For 6 crystals of two elements the calculated volume per atom, density of states near the Fermi level and formation energy are given below. The calculations used r2SCAN and were run in VASP.

```
crystal	volume per atom (Å³)	DOS within 0.2 eV of the Fermi level (states/eV per atom)	formation energy (eV/atom)
LiO (rock salt)	7.95	1.2	-1.0122
ThBi (CsCl type)	30.57	1.0	-0.6452
Ti5Te4 (I4/m)	21.69	0.7	-0.7716
Al3Ir5 (Cmmm)	13.89	0.7	-0.6586
NbO2 (I4_1/amd)	11.81	0.2	-2.7771
Ge3Sn2 (Cm)	27.51	0.0	0.0404
```

Broadly, a higher formation energy comes with a larger volume per atom in this table, although the pattern is not strict. LiO and NbO2 go against this tendency. LiO has the higher formation energy (-1.0122 eV/atom against -2.7771 eV/atom), yet its volume per atom is smaller (7.95 Å³ against 11.81 Å³).